Crystals that contain arsenic compared by net spin moment per atom, formation energy, band gap on the k-point mesh and volume per atom

Using VASP and PBE+U, the net spin moment per atom, formation energy, band gap on the k-point mesh and volume per atom were calculated for 14 crystals that contain arsenic, as listed in the table below. Zero stands for any gap under 0.1 eV.

| crystal | structure | net moment per atom (μB) | formation energy (eV/atom) | gap on the k-point mesh (eV) | volume per atom (Å³) |
|---|---|---|---|---|---|
| Mg2NiAs2O8 | P2_1/c | 0.0 | -2.154 | 3.33 | 13.65 |
| Sr2FeAs2O8 | C2/m | 0.0 | -2.367 | 3.00 | 16.40 |
| FeAs2F12 | I-42d | 0.3 | -2.467 | 3.00 | 14.86 |
| Li2NiAs2O7 | Imma | 0.0 | -1.827 | 2.79 | 14.28 |
| Fe2As2O7 | C2/m | 0.0 | -1.690 | 1.62 | 12.79 |
| Mn3NiAs2O9 | C2 | 0.0 | -1.830 | 1.49 | 13.14 |
| CoAgAsO4 | P2_1/c | 0.0 | -1.352 | 1.22 | 15.82 |
| K2CrAs2O8 | Pba2 | 0.2 | -1.922 | 1.01 | 16.81 |
| Na3Gd3GaAs4 | P6_3mc | 2.1 | -0.731 | 0.00 | 24.90 |
| GdNi5As3 | Cmcm | 0.0 | -0.530 | 0.00 | 14.72 |
| Eu3Pd4As4 | Pmmm | 1.9 | -0.899 | 0.00 | 21.79 |
| GdFe4As2 | P4_2/mnm | 0.1 | -0.412 | 0.00 | 14.68 |
| Na3Gd3IrAs4 | P6_3mc | 2.0 | -0.759 | 0.00 | 24.01 |
| MnZn2As2O9 | I4cm | 0.2 | -1.623 | 0.00 | 14.90 |

The largest volume per atom belongs to Na3Gd3GaAs4, and the smallest to Fe2As2O7. A larger net spin moment per atom tends to come with a larger volume per atom in this table. GdFe4As2 and Sr2FeAs2O8 go against this: GdFe4As2 has a net spin moment per atom of 0.1 μB and Sr2FeAs2O8 one of 0.0 μB, but the volume per atom is 14.68 Å³ for GdFe4As2 and 16.40 Å³ for Sr2FeAs2O8, so that of GdFe4As2 is smaller.